Calculated Poisson's ratio, formation energy, elastic constant C11 and bulk modulus of crystals that contain titanium

Here we look at 16 crystals that contain titanium. Their Poisson's ratio, formation energy, elastic constant C11 and bulk modulus, given in the table, come from calculations with PBEsol carried out in the unnamed plane-wave code.

```
crystal                Poisson's ratio  formation energy (eV/atom)  C11 (GPa)  bulk modulus (GPa)
Ti2Ni3S2 (R-3m)                   0.32                       -0.53     211.47              149.24
ZrTiNb2N4 (I-4m2)                 0.28                       -1.53     659.03              307.22
HfTiCN (P4mm)                     0.20                       -1.42     527.55              265.23
HfTi4N4 (I4/m)                    0.25                       -1.77     478.07              248.73
Ti3Ni2 (P-3m1)                    0.39                       -0.14     188.23              140.85
TiIr3 (I4/mmm)                    0.25                       -0.60     495.35              320.93
Ti2AlCuO6 (R3)                    0.33                       -2.63     353.13              208.55
Ti2TaW (F-43m)                    0.37                        0.01     237.81              181.90
TiCu4Ir (F-43m)                   0.34                       -0.17     328.46              205.91
Ti3Cu (Pm-3n)                     0.30                       -0.08     236.90              132.65
Ti2SnPbO6 (P4/mmm)                0.29                       -2.32     318.74              190.92
SrTi2SnO6 (P4/mmm)                0.27                       -2.77     333.96              188.56
TiAlCu2 (P4mm)                    0.35                       -0.21     166.78              139.48
TiNiSi (half-Heusler)             0.25                       -0.82     290.59              171.47
Ti2SiN (R3m)                      0.24                       -1.35     328.71              194.64
Ti7NbC4 (R3m)                     0.29                       -0.70     272.35              148.19
```

There is a general tendency for the elastic constant C11 to be lower in crystals whose formation energy is higher, even if not every pair follows it. One exception is TiIr3 compared with Ti2SnPbO6. Its formation energy of -0.60 eV/atom exceeds the -2.32 eV/atom of Ti2SnPbO6, while its elastic constant C11 of 495.35 GPa is higher than the 318.74 GPa of Ti2SnPbO6. Once more the tendency fails for ZrTiNb2N4 and SrTi2SnO6. Of the two, ZrTiNb2N4 shows the higher formation energy, -1.53 eV/atom against -2.77 eV/atom, but ZrTiNb2N4's elastic constant C11 of 659.03 GPa is higher than the value of 333.96 GPa obtained for SrTi2SnO6. Taking the 3 crystals that contain oxygen as one group, we find a mean formation energy of -2.57 eV/atom, and for all other crystals -0.72 eV/atom. The formation energy ranges from -2.77 eV/atom for SrTi2SnO6 up to 0.01 eV/atom for Ti2TaW.